With r2SCAN in the unnamed code, we calculate the basal-plane product of resistivity and mean free path, Drude plasma energy and volume per atom of 12 crystals that contain copper and list them below.

```
crystal,structure,basal-plane product of resistivity and mean free path (×10⁻¹⁶ Ω m²),Drude plasma energy (eV),volume per atom (Å³)
Al3NiCuPt,P4mm,9.481,6.33,13.0
Ti2AlCu,I4/mmm,6.758,4.99,15.0
Ti2CuMo,P4/mmm,8.082,4.80,15.1
Ti3AlCu2,P4/mmm,7.681,4.28,14.7
TaCo2Cu,P4/mmm,31.481,2.87,12.0
InNiCu2,P4/mmm,7.663,6.69,13.3
SrCuPdGe2,I-4m2,12.713,5.50,19.2
In3NiCu,P3m1,14.397,5.69,18.2
CuPd2,I4/mmm,6.953,6.32,13.8
Cu2Sn,P4/nmm,7.784,8.25,15.7
TiCu2Mo,P-6m2,7.116,5.26,13.9
TiCuPtW,P4mm,8.921,3.48,14.8
```

The basal-plane product of resistivity and mean free path is largest for TaCo2Cu and smallest for Ti2AlCu: 31.481 ×10⁻¹⁶ Ω m² against 6.758 ×10⁻¹⁶ Ω m². Across the table, the Drude plasma energy and the basal-plane product of resistivity and mean free path vary without a clear pattern between them.